Calculated with r2SCAN in GPAW 26.7.0, the band gaps of 10 crystals that contain chlorine are collected in the table below. The crystal structures had been relaxed with PBE before these calculations. The mean atomic mass is not a calculated result. It follows directly from the formula.

| crystal | mean atomic mass (u) | band gap (eV) |
|---|---|---|
| ScH2Cl (P6/mmm) | 20.61 | 0.000 |
| NaCl (rock salt) | 29.22 | 5.807 |
| Al2PCl (Pmn2_1) | 30.10 | 0.880 |
| Na3LiBrCl3 (Imm2) | 32.77 | 5.008 |
| Sc2PCl3 (P4/mmm) | 37.87 | 0.000 |
| LiInPCl (P-6m2) | 47.05 | 0.000 |
| CsScCl3 (P6_3/mmc) | 56.84 | 0.000 |
| CsKAgSbCl6 (F-43m) | 61.43 | 1.653 |
| Cs2CdHgCl6 (Fm-3m) | 79.15 | 1.120 |
| CsPbCl3 (Amm2) | 89.29 | 2.717 |

Mean band gap: 0.000 eV for the 3 crystals that contain scandium, 2.455 eV for all others. In this set, knowing the mean atomic mass of a crystal says little about its band gap.